For this report I calculated the lattice parameter a, density of states near the Fermi level and maximum zone-centre phonon frequency without LO shift of 10 crystals of the WC type, using HSE06 in the unnamed code, and the results are gathered in the table below.

```
crystal   a (Å)  DOS within 0.2 eV of the Fermi level (states/eV per atom)  max. phonon at Γ, no LO shift (cm⁻¹)
NbN      2.9341                                                      0.032                                 561.6
HfSe     3.5055                                                      0.066                                 220.9
ZrSe     3.5554                                                      0.072                                 244.6
TiC      3.0243                                                      0.111                                 412.9
TiSe     3.3850                                                      0.119                                 300.6
CuAg     2.7843                                                      0.247                                 183.7
MoP      3.2010                                                      0.289                                 422.5
VSe      3.2622                                                      0.607                                 324.0
NbC      3.0419                                                      0.651                                 515.5
TaC      3.0377                                                      0.659                                 511.9
```

In this table there is no clear relationship between the maximum zone-centre phonon frequency without LO shift and the density of states near the Fermi level. TaC comes out with the highest density of states near the Fermi level in the table, 0.659 states/eV per atom, whilst NbN has the lowest density of states near the Fermi level, 0.032 states/eV per atom.

The mean density of states near the Fermi level is 0.474 states/eV per atom for the 3 crystals that contain carbon and 0.205 states/eV per atom for all the others. In the series TiSe 0.119 states/eV per atom, ZrSe 0.072 states/eV per atom, HfSe 0.066 states/eV per atom, only one element changes, moving down its group, and the density of states near the Fermi level falls at each step.